Using Quantum ESPRESSO with PBEsol, we computed maximum gap near the Fermi level and maximum shift of a host atom for 10 point defects in crystals that contain arsenic. The values follow.

| crystal | crystal structure | defect | max. gap near the Fermi level (eV) | max. shift of a host atom (Å) |
|---|---|---|---|---|
| B5As2P3 | R3m | Li interstitial, cell of 41 atoms | 0.91 | 0.053 |
| AlBAsN | Cm | H interstitial, −1.5% biaxial strain in the (10-10) plane, cell of 37 atoms | 0.39 | 0.144 |
| As2O5 | Fdd2 | O vacancy (site 1 of 3), cell of 27 atoms | 2.38 | 0.192 |
| Al4Ga2As5P | P3m1 | Al vacancy (site 4 of 4), cell of 35 atoms | 0.59 | 0.273 |
| Al8Sb4As3P | C2 | F interstitial, cell of 33 atoms | 1.13 | 0.342 |
| Al8SbAs7 | Pm | H interstitial, cell of 33 atoms | 1.10 | 0.409 |
| LaAs3O9 | C222_1 | O vacancy (site 1 of 5), cell of 25 atoms | 2.18 | 0.585 |
| Sr3AsCl3 | Pm-3m | Cl interstitial, cell of 29 atoms | 1.78 | 0.780 |
| BAsO4 | I-4 | As-on-B antisite, cell of 30 atoms | 2.69 | 0.793 |
| In2AsP | R3m | P interstitial, cell of 29 atoms | 0.29 | 0.845 |

No clear link between the maximum shift of a host atom and the maximum gap near the Fermi level appears here.